The table lists 20 point defects in crystals that contain silicon. For each, it gives the change in volume per atom and density of states near the Fermi level. All values were calculated with LDA in VASP.

| crystal | crystal structure | defect | change in volume (%) | DOS within 0.4 eV of the Fermi level (states/eV per atom) |
|---|---|---|---|---|
| Ti3V2Si3 | P6_3/mcm | Mn-doped, cell of 32 atoms | −0.982 | 0.7 |
| MnCo2Si | Heusler | 25% Fe | −0.663 | 0.6 |
| Hf3Si2 | P4/mbm | 8.33% Nb | −1.101 | 0.6 |
| ZrTiW2Si4 | Pmm2 | Bi-doped, cell of 32 atoms | 2.659 | 0.6 |
| TiNbSi4 | F222 | 25% Zn | 2.636 | 0.6 |
| BaAlSi | P-6m2 | La-doped, cell of 24 atoms | −2.853 | 0.5 |
| Ti2PtIrSi4 | Pm | 12.5% Hf, +1.5% biaxial strain in the (100) plane | 0.802 | 0.5 |
| ZrTi3Si4 | Pm | Hf-doped, cell of 32 atoms | −0.292 | 0.4 |
| ZrPtSi2 | Pmn2_1 | 6.25% As | 0.847 | 0.4 |
| NbSiC2 | P6_3mc | Ga-doped, cell of 32 atoms | −0.826 | 0.4 |
| NiPtSi2 | Pmn2_1 | Zn-doped, cell of 32 atoms | 1.584 | 0.3 |
| TiSi2 | Cmcm | Ta-doped, cell of 30 atoms | 0.499 | 0.3 |
| PtSi | Pnma | 12.5% Zn | 0.012 | 0.3 |
| PdPt3Si4 | Pm | 16.7% Co, +1.5% biaxial strain in the (010) plane | −2.529 | 0.3 |
| CoSi2 | fluorite | Zn-doped, cell of 24 atoms | 2.410 | 0.2 |
| Co2NiSi6 | P-3m1 | 4.17% Ge | 0.575 | 0.2 |
| CoNiSi4 | R-3m | In-doped, cell of 24 atoms | 3.305 | 0.2 |
| Si2GeSn | P3m1 | 25% Mg | −2.942 | 0.2 |
| SiGe2C | R3m | Al-doped, cell of 28 atoms | −0.153 | 0.2 |
| SiGe2Sn | P3m1 | Sb-doped, cell of 36 atoms | 0.271 | 0.1 |

The density of states near the Fermi level and the change in volume per atom show no clear relation in this table. Consider the crystals that contain nickel. There are 3 of them. On average their change in volume per atom is 1.821 %, against −0.130 % for the others.